Calculated effective electron mass and minimum direct gap for crystals of two elements

The effective electron mass and minimum direct gap of 17 crystals of two elements are given in the table. All of them were obtained from calculations with r2SCAN+D3(BJ) in GPAW.

| crystal | electron mass (mₑ) | minimum direct gap (eV) |
|---|---|---|
| BeI2 (Ibam) | 0.882 | 4.60 |
| HgI2 (Cmc2_1) | 0.779 | 2.32 |
| BaO (P4/nmm) | 0.698 | 3.96 |
| BeCl2 (Ibam) | 0.614 | 7.21 |
| BeBr2 (Ibam) | 0.550 | 6.12 |
| WS2 (P6_3/mmc) | 0.537 | 1.89 |
| SnSe2 (Ibam) | 0.511 | 1.85 |
| GeSe2 (Ibam) | 0.481 | 1.32 |
| Li2S (rutile) | 0.472 | 3.17 |
| CdI2 (P6_3mc) | 0.468 | 2.82 |
| TeBr2 (rutile) | 0.465 | 1.01 |
| SrO (P4/nmm) | 0.413 | 4.25 |
| HgBr2 (Cmc2_1) | 0.368 | 2.60 |
| Na2S (rutile) | 0.333 | 2.41 |
| NaBr (rock salt) | 0.327 | 5.08 |
| SiH (P-3m1) | 0.303 | 2.37 |
| GaN (zinc blende) | 0.169 | 2.19 |

BeI2 has the largest effective electron mass in the table, at 0.882 mₑ. The smallest effective electron mass belongs to GaN, at 0.169 mₑ. Knowing the minimum direct gap of a crystal here tells you little about its effective electron mass.